The distance to the site's neighbours and maximum gap near the Fermi level of point defects in crystals that contain phosphorus

The table covers 14 point defects in crystals that contain phosphorus. Its columns give the distance to the site's neighbours and maximum gap near the Fermi level, as calculated with PBEsol in VASP.

```
crystal     crystal structure                                                                defect  mean distance to neighbours (Å)  max. gap near the Fermi level (eV)
Mg3P2                   Pn-3m                                                                25% Se                             2.82                                 0.4
Na3AlP2                  Ibam                                                                25% Te                             2.81                                 1.3
In4AsP3                 P-43m                                            Se-doped, cell of 32 atoms                             2.72                                 0.2
In5SbP4                 I-4m2                                                                10% Mg                             2.53                                 0.3
GaIn2P3                  P3m1                                            Cd-doped, cell of 24 atoms                             2.51                                 0.5
Al3As2P                  P3m1  Ge-doped, +1.2% biaxial strain in the (0001) plane, cell of 24 atoms                             2.47                                 1.1
Al2BAsP2                I-4m2                                            Zn-doped, cell of 30 atoms                             2.44                                 1.1
Al2GaIn2P5                R3m                                            Si-doped, cell of 30 atoms                             2.42                                 1.1
GaAlP2                    R3m   S-doped, −2.4% biaxial strain in the (0001) plane, cell of 32 atoms                             2.41                                 0.9
Al5Sb2P3                I-4m2                                                                20% Zn                             2.38                                 0.2
Ga4In3P7                   Cm                                            Al-doped, cell of 28 atoms                             2.38                                 1.3
GaP                     I-4m2                       25% Zn, +1.5% biaxial strain in the (001) plane                             2.35                                 1.2
AlGa3P4                 P-42m                     8.33% Si, +2.4% biaxial strain in the (001) plane                             2.29                                 1.0
Cs2Ni3P2I2               Fmm2                                                              8.33% Cu                             2.28                                 0.8
```

No clear link between the distance to the site's neighbours and the maximum gap near the Fermi level appears in these data. Averaged over the 6 crystals that contain gallium, the distance to the site's neighbours is 2.39 Å. Averaged over the others, it is 2.56 Å.